Crystals that contain phosphorus, with computed band gap, effective electron mass and effective hole mass

The table below lists the band gap, effective electron mass and effective hole mass of 7 crystals that contain phosphorus, as calculated with SCAN in GPAW. Before the values were computed, the structures were relaxed with r2SCAN. Unlike the other columns, the mean atomic mass is obtained from the formula alone and was not calculated.

| crystal | structure | mean atomic mass (u) | band gap (eV) | electron mass (mₑ) | hole mass (mₑ) |
|---|---|---|---|---|---|
| Al6AsP5 | C222 | 33 | 1.79 | 0.317 | 0.3 |
| Al8As5P3 | Amm2 | 43 | 1.68 | 0.315 | 0.3 |
| AlGeP | P3m1 | 44 | 0.96 | 0.350 | 0.2 |
| Al2Ga3InP6 | P3m1 | 47 | 1.49 | 0.403 | 0.4 |
| Al5In3As4P4 | P1 | 56 | 1.72 | 0.352 | 0.3 |
| Ga2InAs2P | Imm2 | 73 | 0.81 | 0.050 | 0.1 |
| In5AsP4 | Cm | 77 | 0.67 | 0.050 | 0.1 |

A tendency can be seen in the table: where the effective electron mass is larger, the effective hole mass is usually larger too. Exceptions do occur. For AlGeP, an effective electron mass of 0.350 mₑ is found together with an effective hole mass of 0.2 mₑ, and for Al8As5P3, an effective electron mass of 0.315 mₑ together with an effective hole mass of 0.3 mₑ. Thus AlGeP has the larger effective electron mass, but its effective hole mass is smaller.